# A table of volume per atom, density and density of states near the Fermi level for crystals that contain bismuth

The following table gives 15 crystals that contain bismuth together with their volume per atom, density and density of states near the Fermi level, as obtained from WC calculations run in SIESTA 5.4.2. The column with the mean atomic mass follows from the formula alone, not from the calculations.

```
crystal       structure  volume per atom (Å³)  density (g/cm³)  DOS within 0.2 eV of the Fermi level (states/eV per atom)  mean atomic mass (u)
RuBiO3              R3c                11.932             9.97                                                      0.638                    72
SnBiF             P-6m2                21.740             8.83                                                      0.510                   116
CuAu2Bi         Heusler                18.758            14.75                                                      0.490                   167
AuBi3            P4/mmm                30.552            11.20                                                      0.468                   206
AuSn2Bi           P-3m1                27.518             9.71                                                      0.458                   161
InAgBi             Imm2                24.367             9.81                                                      0.432                   144
LiGa3In3Bi         P4mm                22.511             7.10                                                      0.414                    96
Ag3Bi        Cu3Au type                20.000            11.05                                                      0.294                   133
CuAgPdBi          F-43m                17.768            11.37                                                      0.269                   122
Ga2InBiAs2         P3m1                27.998             6.06                                                      0.184                   102
LuBi          rock salt                28.933            11.02                                                      0.151                   192
GaBi        zinc blende                32.435             7.13                                                      0.104                   139
GaIn3Bi4          P-43m                36.916             7.03                                                      0.093                   156
Zn2SiSnBi4          I-4                32.799             7.05                                                      0.078                   139
AlGaBi2            P3m1                32.473             6.58                                                      0.043                   129
```

RuBiO3 stands out with the highest density of states near the Fermi level in the table (0.638 states/eV per atom), while the lowest density of states near the Fermi level belongs to AlGaBi2 (0.043 states/eV per atom). The volume per atom runs against the density of states near the Fermi level here. In most pairs of crystals, the one with the higher density of states near the Fermi level has the smaller volume per atom. Not every pair follows this pattern. Compare AuBi3 and CuAgPdBi: AuBi3 has the higher density of states near the Fermi level, 0.468 states/eV per atom to 0.269 states/eV per atom, and still its volume per atom, 30.552 Å³, is larger than the 17.768 Å³ of CuAgPdBi. We see a further exception when AuSn2Bi is compared with Ag3Bi. Here AuSn2Bi has the higher density of states near the Fermi level, 0.458 states/eV per atom against 0.294 states/eV per atom for Ag3Bi. Its volume per atom, however, is larger: 27.518 Å³ for AuSn2Bi and 20.000 Å³ for Ag3Bi. Averaged over the 5 crystals that contain gallium, the density of states near the Fermi level is 0.168 states/eV per atom. For the remaining crystals the average is 0.379 states/eV per atom.